The change in volume per atom, maximum gap near the Fermi level and maximum atomic spin moment of 6 point defects in crystals that contain iron were calculated with r2SCAN in the unnamed plane-wave code and are gathered in the table that follows.

| crystal | crystal structure | defect | change in volume (%) | max. gap near the Fermi level (eV) | max. spin moment of an atom (μB) |
|---|---|---|---|---|---|
| FePS | P2_1/c | Mn-doped, cell of 36 atoms | 0.742 | 0.4 | 1.444 |
| LiLa2FeO6 | R-3 | Rh-doped, cell of 40 atoms | 1.727 | 0.4 | 2.457 |
| La3FeO6 | R3 | 16.7% N | -0.410 | 1.5 | 2.953 |
| ScFeBi2O6 | R3 | 4.17% Cl | 10.962 | 1.7 | 3.708 |
| CrFeO3 | R-3 | Ni-doped, cell of 40 atoms | -0.592 | 0.8 | 3.765 |
| BiFeO3 | R3c | P-doped, cell of 40 atoms | 1.055 | 1.8 | 3.902 |

No crystal here exceeds P-doped BiFeO3 in maximum atomic spin moment, and none falls below Mn-doped FePS, whose value of 1.444 μB compares with 3.902 μB for P-doped BiFeO3. The maximum atomic spin moment and the maximum gap near the Fermi level move largely in step, and a larger maximum gap near the Fermi level is found mostly among the crystals whose maximum atomic spin moment is larger. Compare Ni-doped CrFeO3 with La3FeO6 with 16.7% N. The former has the larger maximum atomic spin moment, 3.765 μB against 2.953 μB, but its maximum gap near the Fermi level is smaller, 0.8 eV against 1.5 eV. With a maximum atomic spin moment of 3.708 μB for ScFeBi2O6 with 4.17% Cl and 3.765 μB for Ni-doped CrFeO3, the two are close in this respect, whereas the maximum gap near the Fermi level is 1.7 eV for ScFeBi2O6 with 4.17% Cl and 0.8 eV for Ni-doped CrFeO3.